The table lists mean nearest-neighbour distance and density for 15 crystals of four elements. All values were calculated with PET-MAD-S 1.6 in UPET.

| crystal | mean nearest-neighbour distance (Å) | density (g/cm³) |
|---|---|---|
| HfMoH2O6 (R-3) | 1.5570 | 6.886 |
| AlIn2BN4 (I-4) | 1.7846 | 6.042 |
| LaYV2O8 (I-4m2) | 1.8236 | 4.445 |
| Ga2CuSnN4 (P-6m2) | 1.9785 | 6.511 |
| AlB3As2P2 (Cm) | 2.0581 | 3.860 |
| BaCaTi2O6 (Fm-3m) | 2.1266 | 5.058 |
| NbWCN (Pmm2) | 2.1938 | 11.677 |
| ZnSiSbAs (R3m) | 2.4200 | 4.879 |
| Ba2Bi2Se3O2 (C2/m) | 2.4905 | 6.587 |
| BaTiAg2Se4 (I222) | 2.5766 | 5.472 |
| CdHg2Te2Se (P3m1) | 2.7582 | 7.010 |
| GaInBiSb (P3m1) | 2.7697 | 6.368 |
| Li4Mg8GaAg3 (Pm-3m) | 2.8505 | 3.540 |
| KYCdAs2 (Cmc2_1) | 2.8714 | 4.827 |
| Cs2SnI3Br3 (R3m) | 3.0115 | 4.508 |

Across these crystals, knowing the mean nearest-neighbour distance says little about the density. The mean nearest-neighbour distance is largest for Cs2SnI3Br3 and smallest for HfMoH2O6, at 3.0115 Å and 1.5570 Å respectively.